Band gaps computed for a set of crystals of space group I-42m that contain sulfur

We ran HSE06 calculations in VASP 6.6.1 on 6 crystals of space group I-42m that contain sulfur and collected their band gaps in the table below. The crystal structures were relaxed beforehand with PBE, not with the method used for these values. The mean atomic mass column is taken from the formula, not from any of the runs.

| crystal | band gap (eV) | mean atomic mass (u) |
|---|---|---|
| K3PS4 | 3.7 | 34.56 |
| HfAu4S4 | 0.7 | 121.62 |
| Li3PS4 | 4.0 | 22.50 |
| Ba3Sr3Pb2SO | 0.0 | 113.73 |
| Li2Cu2WS4 | 0.0 | 50.34 |
| Na3PS4 | 3.9 | 28.52 |

Look at Li3PS4 4.0 eV, Na3PS4 3.9 eV, K3PS4 3.7 eV. One element is swapped for the next one down its group each time, and the band gap decreases at every step. The band gap and the mean atomic mass mostly move in opposite directions here, with a few crystals out of step. Take HfAu4S4 (band gap 0.7 eV, mean atomic mass 121.62 u) and Li2Cu2WS4 (band gap 0.0 eV, mean atomic mass 50.34 u). The first has the larger band gap, but its mean atomic mass is higher, which goes against the trend. The mean band gap is 3.9 eV among the 3 crystals that contain phosphorus and 0.2 eV among the rest.